## Mean nearest-neighbour distance, bulk modulus and Poisson's ratio of crystals of space group I4/mmm

The table lists mean nearest-neighbour distance, bulk modulus and Poisson's ratio for 14 crystals of space group I4/mmm. All values were calculated with SevenNet-l3i5 in SevenNet.

| crystal | mean nearest-neighbour distance (Å) | bulk modulus (GPa) | Poisson's ratio |
|---|---|---|---|
| Pb3SeS2 | 2.992 | 50 | 0.3336 |
| Ca5Te4O | 2.808 | 34 | 0.2706 |
| Co2NiAg | 2.598 | 181 | 0.3395 |
| Co4Cu3Ag | 2.548 | 179 | 0.3569 |
| Al4Co2RhRu | 2.524 | 202 | 0.3215 |
| Al2Co2Cu | 2.477 | 163 | 0.3563 |
| Cs2AuF4 | 2.460 | 27 | 0.3608 |
| Ni2IrSi6 | 2.369 | 166 | 0.4295 |
| Zr4TaC5 | 2.301 | 238 | 0.2329 |
| Hf3C2N | 2.294 | 255 | 0.2459 |
| Ti5In2CoN2 | 2.226 | 140 | 0.3431 |
| Ce2CuO4 | 2.205 | 126 | 0.3488 |
| Al2Cl5F | 2.176 | 56 | 0.2555 |
| TiIn2Co5N2 | 2.102 | 217 | 0.3835 |

The bulk modulus and the Poisson's ratio of these crystals vary independently, as far as the table shows.